### Calculated maximum zone-centre phonon frequency without LO shift, lattice parameter a, minimum optical phonon frequency and density of crystals of space group P-4m2 that contain selenium

The table lists maximum zone-centre phonon frequency without LO shift, lattice parameter a, minimum optical phonon frequency and density for 9 crystals of space group P-4m2 that contain selenium, calculated with r2SCAN in GPAW 26.7.0.

| crystal | max. phonon at Γ, no LO shift (cm⁻¹) | a (Å) | min. optical phonon at Γ (cm⁻¹) | density (g/cm³) |
|---|---|---|---|---|
| Li2CrSe2 | 405 | 4.22 | 100.43 | 3.489 |
| LiInSe2 | 341 | 4.15 | 62.46 | 4.440 |
| MgZn3Se4 | 335 | 4.04 | 55.59 | 4.740 |
| ZnCdSe2 | 196 | 4.14 | 53.61 | 5.462 |
| CsKMgSe2 | 255 | 4.85 | 51.84 | 3.434 |
| KInSe2 | 220 | 4.21 | 38.40 | 3.725 |
| InAgSe2 | 210 | 4.21 | 31.58 | 5.644 |
| ZnHgSe2 | 198 | 4.16 | 30.97 | 6.777 |
| HgCdSe2 | 177 | 4.36 | 20.57 | 6.681 |

Where the density is higher, the maximum zone-centre phonon frequency without LO shift is usually lower. One case against the tendency is LiInSe2 versus CsKMgSe2: density 4.440 g/cm³ against 3.434 g/cm³, but maximum zone-centre phonon frequency without LO shift 341 cm⁻¹ against 255 cm⁻¹, so the maximum zone-centre phonon frequency without LO shift of LiInSe2 is higher. MgZn3Se4 is another exception: its density is higher than that of KInSe2 (4.740 g/cm³ against 3.725 g/cm³), yet its maximum zone-centre phonon frequency without LO shift is higher (335 cm⁻¹ against 220 cm⁻¹). Values of density run from 3.434 g/cm³ (CsKMgSe2) up to 6.777 g/cm³ (ZnHgSe2).